The following values of substitution energy and maximum atomic spin moment were obtained by calculation for 10 point defects in crystals that contain silicon. All calculations used PBEsol as implemented in VASP 6.6.1.

| crystal | crystal structure | defect | substitution energy (eV) | max. spin moment of an atom (μB) |
|---|---|---|---|---|
| Si2GeN4 | I-42d | B-doped, cell of 28 atoms | 2.5 | 0.1 |
| MgCu2SiS4 | Pmn2_1 | Sb-doped, cell of 32 atoms | 2.6 | 0.1 |
| SiGeN2O | P2_1 | Al-doped, cell of 30 atoms | 1.9 | 0.1 |
| TiSiGeSnO8 | Imm2 | P-doped, cell of 36 atoms | 6.2 | 0.4 |
| SiO2 | rutile | N-doped, cell of 24 atoms | 4.6 | 0.5 |
| Ru4Si3Ge | R3 | Co-doped, cell of 32 atoms | 0.3 | 0.6 |
| UOs2Si2 | I4/mmm | Sb-doped, cell of 40 atoms | 2.2 | 1.6 |
| Co3Si | P6_3/mmc | Fe-doped, cell of 24 atoms | 0.1 | 1.8 |
| MnFe2Si | Heusler | Co-doped, cell of 32 atoms | −0.1 | 2.5 |
| Fe11Si5 | Pm-3m | Co-doped, cell of 32 atoms | −0.2 | 2.6 |

The substitution energy ranges from −0.2 eV for Co-doped Fe11Si5 to 6.2 eV for P-doped TiSiGeSnO8. A higher substitution energy mostly goes together with a smaller maximum atomic spin moment in this table. Against the tendency, N-doped SiO2 shows a higher substitution energy than Al-doped SiGeN2O (4.6 eV against 1.9 eV) together with a larger maximum atomic spin moment (0.5 μB against 0.1 μB). A mean substitution energy of 4.2 eV is found for the 3 crystals that contain oxygen, and one of 1.1 eV for the others.